Below you'll find the density of states near the Fermi level, lattice parameter a and density of 6 crystals of space group R-3m that contain carbon. Everything was calculated in VASP 6.6.1 at the revPBE level.

| crystal | DOS within 0.2 eV of the Fermi level (states/eV per atom) | a (Å) | density (g/cm³) |
|---|---|---|---|
| V2SiC | 1.0 | 2.912 | 5.01 |
| Zr2SiC | 0.4 | 3.358 | 5.63 |
| Nb2SiC | 0.7 | 3.208 | 6.44 |
| TiSnC2 | 0.2 | 3.258 | 6.53 |
| Ta2SiC | 0.7 | 3.158 | 11.66 |
| W2SiC | 0.7 | 2.984 | 13.01 |

Crystals with a larger lattice parameter a mostly have a lower density of states near the Fermi level. One exception is Zr2SiC against TiSnC2: Zr2SiC has the larger lattice parameter a (3.358 Å versus 3.258 Å), but its density of states near the Fermi level is higher, 0.4 states/eV per atom versus 0.2 states/eV per atom. Look at V2SiC 2.912 Å, Nb2SiC 3.208 Å, Ta2SiC 3.158 Å. One element moves down the group, and lattice parameter a doesn't move in a single direction. Zr2SiC has the largest lattice parameter a here, 3.358 Å. At the other end is V2SiC, with 2.912 Å.